# Calculated density and volume per atom, crystals of space group Fm-3m

The table below lists the density and volume per atom of 10 crystals of space group Fm-3m, all calculated with PBEsol in ABINIT.

```json
[
  {"crystal": "Cs2ScTlCl6", "density (g/cm³)": 3.699, "volume per atom (Å³)": 32.67},
  {"crystal": "BaCaTi2O6", "density (g/cm³)": 5.094, "volume per atom (Å³)": 12.03},
  {"crystal": "Na2ScAgF6", "density (g/cm³)": 3.199, "volume per atom (Å³)": 16.24},
  {"crystal": "Rb2TiCl6", "density (g/cm³)": 2.949, "volume per atom (Å³)": 27.00},
  {"crystal": "Ba2TiPbO6", "density (g/cm³)": 7.414, "volume per atom (Å³)": 14.01},
  {"crystal": "Sr2TiSnO6", "density (g/cm³)": 5.788, "volume per atom (Å³)": 12.56},
  {"crystal": "BaCaZr2O6", "density (g/cm³)": 5.328, "volume per atom (Å³)": 14.21},
  {"crystal": "Sr2TaAlO6", "density (g/cm³)": 6.817, "volume per atom (Å³)": 11.67},
  {"crystal": "Cs2InAgCl6", "density (g/cm³)": 4.157, "volume per atom (Å³)": 28.01},
  {"crystal": "Al7Pt", "density (g/cm³)": 5.186, "volume per atom (Å³)": 15.37}
]
```

Crystals with a larger volume per atom mostly had a lower density. Against this tendency, the density of Cs2ScTlCl6 (3.699 g/cm³) was higher than that of Rb2TiCl6 (2.949 g/cm³), even though Cs2ScTlCl6 had the larger volume per atom (32.67 Å³ against 27.00 Å³). Cs2ScTlCl6 took up more volume per atom than Rb2TiCl6 and was still denser. This followed entirely from its heavier atoms, with a mean atomic mass of 73 u compared with 48 u, since density is mean atomic mass over volume per atom. For Ba2TiPbO6 and BaCaTi2O6 the tendency did not hold either. The volume per atom was 14.01 Å³ for Ba2TiPbO6 and 12.03 Å³ for BaCaTi2O6, so the volume per atom of Ba2TiPbO6 was larger. The density was 7.414 g/cm³ for Ba2TiPbO6 and 5.094 g/cm³ for BaCaTi2O6, so the density of Ba2TiPbO6 was higher. Why Ba2TiPbO6 was denser than BaCaTi2O6 despite more volume per atom: its atoms were heavier on average (63 u against 37 u). With density equal to mean atomic mass over volume per atom, this was the full explanation. Similar volume per atom did not mean similar density here. For Ba2TiPbO6 and BaCaZr2O6 the volume per atom was 14.01 Å³ and 14.21 Å³, while the density was 7.414 g/cm³ and 5.328 g/cm³.